Crystals of space group Cmmm compared by Poisson's ratio and transverse speed of sound

For 14 crystals of space group Cmmm, the Poisson's ratio and transverse speed of sound were computed with PET-OMAD-S, using UPET. The results are given in the table. Keep in mind that the mean atomic mass is taken from the formula and is not an outcome of the calculations.

```
crystal	Poisson's ratio	mean atomic mass (u)	transverse speed of sound (km/s)
Ti4Al3Si	0.266	37.56	4.0
TiSi	0.334	37.98	3.3
Ca4ZnCdN4	0.288	39.41	3.2
TaVAl6	0.214	49.22	4.1
HfNbAl6	0.193	54.16	4.0
TaNbAl6	0.212	54.47	3.9
W2MoS3O6	0.254	54.65	3.9
Nb8C5N	0.269	58.38	4.1
Hf4TiTaNb2Si8	0.356	84.58	2.3
Hf3NbN4	0.251	85.55	3.5
Bi4TeSeO4	0.335	110.65	1.7
LuYOs4Si4	0.301	113.71	2.6
TiTa	0.442	114.41	1.2
CaCuPt4	0.316	147.32	2.2
```

Of all the crystals listed, TiTa has the highest Poisson's ratio, at 0.442. The lowest value belongs to HfNbAl6, at 0.193. Crystals with a higher Poisson's ratio mostly have a lower transverse speed of sound, though this is a tendency and not a strict rule. Nb8C5N and TaNbAl6 go against this trend. Nb8C5N has the higher Poisson's ratio of the two (0.269 against 0.212), yet its transverse speed of sound (4.1 km/s) is higher than that of TaNbAl6 (3.9 km/s). The same kind of deviation appears when Ti4Al3Si is compared with Hf3NbN4. The Poisson's ratio is higher for Ti4Al3Si than for Hf3NbN4, at 0.266 and 0.251 respectively, whereas the transverse speed of sound is higher for Ti4Al3Si than for Hf3NbN4, at 4.0 km/s against 3.5 km/s.